**Computed substitution energy and change in volume per atom for point defects in crystals that contain silicon**

Listed here are 9 point defects in crystals that contain silicon together with their substitution energy and change in volume per atom. All values were obtained from MACE-MPA-0 calculations carried out in MACE.

```
crystal   crystal structure                                                             defect  substitution energy (eV)  change in volume (%)
Ti3SiC2            P6_3/mmc                                          P-doped, cell of 48 atoms                      1.16                   1.7
Ti3PtSi4                 Pm                                         Zr-doped, cell of 32 atoms                     −0.08                   1.7
TiNiSi                 Pnma                                         Ge-doped, cell of 24 atoms                      0.50                   0.8
Co3NiSi8               C2/m                                         Al-doped, cell of 36 atoms                     −0.21                   0.5
Ta2Si                  Ibam  As-doped, −1% biaxial strain in the (100) plane, cell of 24 atoms                      0.96                   0.3
SiGe                     Cm                                         As-doped, cell of 36 atoms                      0.01                   0.0
Si3Ge2                 R-3m                                          P-doped, cell of 30 atoms                     −0.15                  −1.2
Ge2SiN4               I-42d                                          B-doped, cell of 28 atoms                     −0.23                  −4.7
Si4GeC3               P-43m                                          N-doped, cell of 32 atoms                     −3.00                  −5.6
```

Separating the 4 crystals that contain germanium from the rest gives mean change in volume per atom values of −2.9 % and 1.0 % respectively. There is a general tendency for the change in volume per atom to be larger when the substitution energy is higher. The tendency does not hold for As-doped Ta2Si and Zr-doped Ti3PtSi4: As-doped Ta2Si has the higher substitution energy of the two, 0.96 eV against −0.08 eV, but its change in volume per atom, 0.3 %, is smaller than that of Zr-doped Ti3PtSi4, 1.7 %.

Defect energies here are for neutral defects, with atoms exchanged with the pure elements.